**Computed lattice parameter a and elastic constant C13 for a set of crystals of space group P-31m that contain carbon**

We calculated the lattice parameter a and elastic constant C13 of 7 crystals of space group P-31m that contain carbon at the PBEsol level with the unnamed plane-wave code. The values are listed in the table below. These results do not establish that every crystal considered can be produced, and a number of them remain purely hypothetical.

| crystal | a (Å) | C13 (GPa) |
|---|---|---|
| Ta6CN2 | 5.297 | 206.1 |
| Nb6CN2 | 5.303 | 189.7 |
| V6CN2 | 4.887 | 188.9 |
| Ta2C | 5.373 | 181.2 |
| Mn2FeP6C6 | 6.321 | 79.6 |
| Mn2FeC6N6 | 5.901 | 69.6 |
| Mn2FeAs6C6 | 7.112 | 19.9 |

The elastic constant C13 and the lattice parameter a are inversely correlated in this set: a higher elastic constant C13 is mostly accompanied by a smaller lattice parameter a. Ta6CN2 and V6CN2 depart from this trend: Ta6CN2 has the higher elastic constant C13 (206.1 GPa against 188.9 GPa), yet its lattice parameter a is larger (5.297 Å against 4.887 Å). The values of lattice parameter a span the interval between 4.887 Å, for V6CN2, and 7.112 Å, for Mn2FeAs6C6.